For 8 crystals of space group I-4, we calculated the mean nearest-neighbour distance, minimum optical phonon frequency, minimum direct gap and elastic constant C33 with PBEsol, running the unnamed code. Here is what came out.

```
crystal,mean nearest-neighbour distance (Å),min. optical phonon at Γ (cm⁻¹),minimum direct gap (eV),C33 (GPa)
ScBiO4,1.96,70.25,2.2,16.46
NaInRe2O8,1.89,36.92,2.0,35.30
BeTeO4,1.66,150.64,3.0,41.20
BeSeO4,1.63,166.94,4.6,68.92
Cd4HgS5,2.52,42.02,0.7,73.81
LiAl2AgS4,2.31,64.91,2.9,74.44
ZrZnCu2Se4,2.42,49.21,1.2,87.38
BeSO4,1.50,169.01,7.2,91.96
```

BeSO4 comes out on top for elastic constant C33 with 91.96 GPa, while ScBiO4 sits at the bottom with 16.46 GPa. Knowing the elastic constant C33 of a crystal in this table tells us little about its minimum optical phonon frequency. Averaged over the 3 crystals that contain sulfur, the elastic constant C33 is 80.07 GPa. The other crystals average 49.85 GPa. For BeSO4 91.96 GPa, BeSeO4 68.92 GPa, BeTeO4 41.20 GPa, with one element swapped for the next one down the group, the elastic constant C33 decreases step by step.